## Calculated lattice parameter a and density of crystals of the WC type

The table lists the lattice parameter a and density of 13 crystals of the WC type, as calculated at the SevenNet-l3i5 level with SevenNet. The column for the mean atomic mass is given by the formula and does not depend on the calculations.

```
crystal   a (Å)  density (g/cm³)  mean atomic mass (u)
PtRu     2.8076             16.6                   148
PtMo     2.8234             15.5                   146
WP       3.2358             12.3                   107
WC       2.9291             15.3                    98
TaN      2.9539             14.8                    97
NiPd     2.7069             10.2                    83
TiAg     2.8758              7.2                    78
InP      3.8553              5.5                    73
AlRu     2.9031              7.4                    64
LiRh     2.6761              6.7                    55
TiCo     2.9360              6.5                    53
NbC      3.0534              7.4                    52
CrN      2.6824              6.8                    33
```

The extremes of the lattice parameter a are given by InP with 3.8553 Å at the upper end and by LiRh with 2.6761 Å at the lower end. For the crystals listed, the density does not follow the lattice parameter a in any evident way. For TaN and TiCo, the lattice parameter a is nearly identical (2.9539 Å and 2.9360 Å), but the density differs markedly (14.8 g/cm³ and 6.5 g/cm³).